### Calculated volume per atom and elastic constant C44 of crystals that contain arsenic

For 8 crystals that contain arsenic, the volume per atom and elastic constant C44 were calculated in Quantum ESPRESSO with PBEsol. The results are tabulated here.

| crystal | structure | volume per atom (Å³) | C44 (GPa) |
|---|---|---|---|
| InAs | wurtzite | 28.19 | 21.3 |
| Al2GaBiAs2 | I-4m2 | 25.57 | 39.7 |
| RbSr2AsI2 | P-6m2 | 38.04 | 14.2 |
| TiNbAsC | P4/mmm | 13.91 | 66.4 |
| CdAs2 | I4_122 | 24.71 | 31.6 |
| ZrCoAs | half-Heusler | 15.99 | 82.8 |
| Na3AsSe4 | I-43m | 24.28 | 5.5 |
| MgAs2O6 | P4_2/mnm | 9.49 | 121.7 |

- Where the volume per atom is larger, the elastic constant C44 is usually lower.
- InAs has a larger volume per atom than Na3AsSe4 (28.19 Å³ against 24.28 Å³). Its elastic constant C44 is nevertheless higher: 21.3 GPa against 5.5 GPa.
- Of all entries, MgAs2O6 shows the highest elastic constant C44 (121.7 GPa) and Na3AsSe4 the lowest elastic constant C44 (5.5 GPa).

Whether each crystal can actually be made is not settled by these calculations. Some are known only on paper.